## A table of change in volume per atom, density of states near the Fermi level and distance to the site's neighbours for point defects in crystals that contain silicon

We calculated the change in volume per atom, density of states near the Fermi level and distance to the site's neighbours of 12 point defects in crystals that contain silicon with PBE, using the unnamed code, and collect the results here.

| crystal | crystal structure | defect | change in volume (%) | DOS within 0.4 eV of the Fermi level (states/eV per atom) | mean distance to neighbours (Å) |
|---|---|---|---|---|---|
| LaRu3Si2 | P6/mmm | 16.7% Ga | 0.91 | 0.84 | 2.5979 |
| HfSi | Pnma | 25% Nb | -2.55 | 0.37 | 2.7124 |
| HfTiSi2Ge2 | F222 | 8.33% Sn | 1.86 | 0.37 | 2.8954 |
| CuPdSi2Ge2 | R3m | In-doped, cell of 24 atoms | 2.26 | 0.35 | 2.8495 |
| NiPtSi2 | Pmc2_1 | Co-doped, cell of 32 atoms | -0.33 | 0.27 | 2.5278 |
| HfTiSi4 | C2/m | Sc-doped, cell of 36 atoms | 0.13 | 0.26 | 2.7492 |
| NbSi6C7 | R3m | 4.17% P | -0.31 | 0.17 | 1.8396 |
| W3MoSi8 | Cmmm | Al-doped, cell of 36 atoms | 0.39 | 0.16 | 2.6528 |
| Si5Sn3 | R3m | 5% P | -0.30 | 0.12 | 2.5557 |
| Si3Ge2C | Cm | Al-doped, cell of 36 atoms | 0.15 | 0.09 | 2.0211 |
| Si5GeC4 | Imm2 | Ga-doped, cell of 30 atoms | 1.20 | 0.06 | 2.0255 |
| Si6GeC5 | Cm | 8.33% Ga | 0.58 | 0.06 | 1.9908 |

The distance to the site's neighbours spans from 1.8396 Å for NbSi6C7 with 4.17% P to 2.8954 Å for HfTiSi2Ge2 with 8.33% Sn. As a rule, the density of states near the Fermi level is higher where the distance to the site's neighbours is larger, with some exceptions. The trend does not hold for In-doped CuPdSi2Ge2 and LaRu3Si2 with 16.7% Ga. With 2.8495 Å against 2.5979 Å, In-doped CuPdSi2Ge2 has the larger distance to the site's neighbours, and still its density of states near the Fermi level, at 0.35 states/eV per atom, is lower than that of LaRu3Si2 with 16.7% Ga, at 0.84 states/eV per atom.